I used VASP 6.6.1 with PBEsol to calculate the formation energies for 12 crystals of space group Amm2. The table gives the values I obtained. The column with the mean atomic mass only depends on the formula, so it is not a calculated result.

```
crystal,mean atomic mass (u),formation energy (eV/atom)
Na3LiCr2O8,22,-1.9891
FeNi3B4,34,-0.3459
ZnGeO3,37,-1.5971
Be3CdSeS3,39,-0.7675
SnH5CI3N2,45,-0.4627
La2NiSi6,56,-0.5415
MnCoNi6,58,-0.0081
MnCr3Ga2,58,-0.0986
RbNbSe3,83,-0.8040
Hf2Ta3N5,97,-1.4239
InAuSb,145,-0.1023
La2AuPt3Sn4,153,-0.7860
```

The formation energy ranges from −1.9891 eV/atom for Na3LiCr2O8 to −0.0081 eV/atom for MnCoNi6. Comparing the mean atomic mass with the formation energy, I did not see a consistent pattern in these crystals. The 3 crystals that contain nickel have a mean formation energy of −0.2985 eV/atom, while the others have a mean of −0.8924 eV/atom.